This table holds Young's modulus, band gap and density of 12 crystals of three elements, each computed with rVV10 using the unnamed code.

| crystal | Young's modulus (GPa) | band gap (eV) | density (g/cm³) |
|---|---|---|---|
| GeSnS2 (Pmc2_1) | 47.3 | 1.03 | 4.41 |
| Na2ReCl6 (R-3) | 16.9 | 0.95 | 3.39 |
| PdSe2O5 (C2/c) | 46.1 | 0.82 | 4.83 |
| WMoTe4 (Pmma) | 67.5 | 0.75 | 8.22 |
| WMoTe4 (P-6m2) | 67.7 | 0.73 | 8.22 |
| PtSO (P3m1) | 119.1 | 0.60 | 9.08 |
| As3PS6 (Pm) | 32.9 | 0.45 | 3.37 |
| SiBiTe3 (R-3) | 34.7 | 0.45 | 6.00 |
| Sc2Te2Se (R-3m) | 51.9 | 0.21 | 5.02 |
| Ga2Fe2O5 (P-3m1) | 116.4 | 0.00 | 5.35 |
| TaWTe4 (P-6m2) | 60.7 | 0.00 | 8.83 |
| NiSbS3 (C2/m) | 37.6 | 0.00 | 4.54 |

Of all entries, PtSO has the highest Young's modulus at 119.1 GPa, while Na2ReCl6 has the lowest at 16.9 GPa. As a rule, though not without exceptions, a crystal with a higher density also has a higher Young's modulus. SiBiTe3 and GeSnS2 run against this: SiBiTe3 has the higher density (6.00 g/cm³ against 4.41 g/cm³), yet its Young's modulus is lower, 34.7 GPa against 47.3 GPa. The mean Young's modulus is 93.9 GPa among the 3 crystals that contain oxygen and 46.4 GPa among the rest.